### Calculated surface energy and mean nearest-neighbour distance of films with (11-20) faces

Here I report calculated surface energy and mean nearest-neighbour distance for 18 films with (11-20) faces. All values come from SevenNet-0 calculations carried out in SevenNet 0.13.0.

```
crystal	crystal structure	film	surface energy (J/m²)	mean nearest-neighbour distance (Å)
ZrTiInN(11-20)	P-6m2	8.0 Å	1.422	2.315
MgZn2Te3(11-20)	P3m1	8.9 Å	0.237	2.656
ZrMoN2(11-20)	P-6m2	5.5 Å	0.628	2.070
ZnSiN2(11-20)	R3m	9.3 Å	0.903	1.773
Al3NiPt(11-20)	P3m1	4.1 Å	1.276	2.450
LiTaO3(11-20)	R3c	5.2 Å	0.941	1.882
HfNbC2(11-20)	R-3m	6.4 Å	2.894	2.150
NbVCN(11-20)	P3m1	5.8 Å	2.038	1.972
AgAu(11-20)	WC type	5.9 Å	0.856	2.785
TaNbC2(11-20)	P-6m2	3.7 Å	2.163	2.101
MgSiN2(11-20)	P3m1	6.2 Å	1.012	1.770
LaYO3(11-20)	P3m1	5.7 Å	1.093	2.225
Pb2SeS(11-20)	R-3m	4.3 Å	0.155	2.749
Al2O3(11-20)	R-3c	9.5 Å	1.775	1.838
Al2In3As4P(11-20)	R3m	6.3 Å	0.451	2.527
LiAlS2(11-20)	R3m	11.3 Å	0.305	2.238
Ta6Nb(11-20)	R-3	12.3 Å	2.521	2.774
MoP(11-20)	WC type	8.0 Å	1.504	2.414
```

The mean nearest-neighbour distance ranges from 1.770 Å for MgSiN2(11-20) to 2.785 Å for AgAu(11-20). Within this table, the surface energy and the mean nearest-neighbour distance appear to be unrelated.